Density of states near the Fermi level, defect formation energy, maximum shift of a host atom and outward shift of the neighbours for a set of nitrogen vacancies

We calculated the density of states near the Fermi level, defect formation energy, maximum shift of a host atom and outward shift of the neighbours of 13 nitrogen vacancies with r2SCAN, using VASP. The results are collected in the table.

```
crystal	crystal structure	defect	DOS within 0.4 eV of the Fermi level (states/eV per atom)	defect formation energy (eV)	max. shift of a host atom (Å)	mean outward shift of neighbours (Å)
W2MoN3	P-6m2	N vacancy (next to 6 W), cell of 23 atoms	0.48	0.35	0.044	-0.030
W4MoN5	P-6m2	N vacancy (site 3 of 3), cell of 39 atoms	0.47	0.18	0.128	-0.042
TiTaWN3	P3m1	N vacancy (next to 3 Ta and 3 W), cell of 23 atoms	0.46	4.02	0.039	-0.007
ZrHfTiN3	P3m1	N vacancy (next to 3 Ti and 3 Zr), cell of 23 atoms	0.37	3.38	0.091	0.058
Zr2Ti2CN3	R3m	N vacancy (site 2 of 3), cell of 31 atoms	0.35	3.35	0.096	0.063
Ti3CN2	I4/mmm	N vacancy, cell of 29 atoms	0.33	3.08	0.109	0.094
ZrHfN2	R-3m	N vacancy, cell of 27 atoms	0.32	3.72	0.046	0.038
Zr3Hf2NbN6	P2/m	N vacancy (next to 2 Hf, 2 Nb and 2 Zr), cell of 23 atoms	0.31	2.96	0.038	0.015
Zr3CN2	I4/mmm	N vacancy, cell of 29 atoms	0.25	3.73	0.093	0.077
Hf4CN3	Cmmm	N vacancy (site 1 of 2), cell of 31 atoms	0.25	3.48	0.028	0.023
Hf4C3N	Pm-3m	N vacancy, cell of 31 atoms	0.19	4.44	0.082	0.082
Al4Ga2As3N3	P3m1	N vacancy (next to 4 Al), cell of 35 atoms	0.15	3.69	0.551	0.056
B4AsN3	Pmm2	N vacancy (site 1 of 2), cell of 31 atoms	0.11	6.00	0.281	0.164
```

No crystal in the table exceeds the defect formation energy of the N vacancy in B4AsN3, which is 6.00 eV, and none falls below that of the N vacancy in W4MoN5, which is 0.18 eV. In most cases, the crystals with a higher defect formation energy are those with a lower density of states near the Fermi level. Compare the N vacancy in TiTaWN3 with the N vacancy in Zr3Hf2NbN6. The defect formation energy of the N vacancy in TiTaWN3 is higher (4.02 eV against 2.96 eV), while its density of states near the Fermi level is higher (0.46 states/eV per atom against 0.31 states/eV per atom), contrary to the tendency. The N vacancy in ZrHfN2 and the N vacancy in Al4Ga2As3N3 have nearly the same defect formation energy (3.72 eV and 3.69 eV) but clearly different density of states near the Fermi level (0.32 states/eV per atom and 0.15 states/eV per atom). If we separate the 3 crystals that contain tungsten from the rest, their mean defect formation energy is 1.52 eV, against 3.78 eV for the rest. Defect energies are given for neutral defects, where atoms are taken from or given to the pure elements.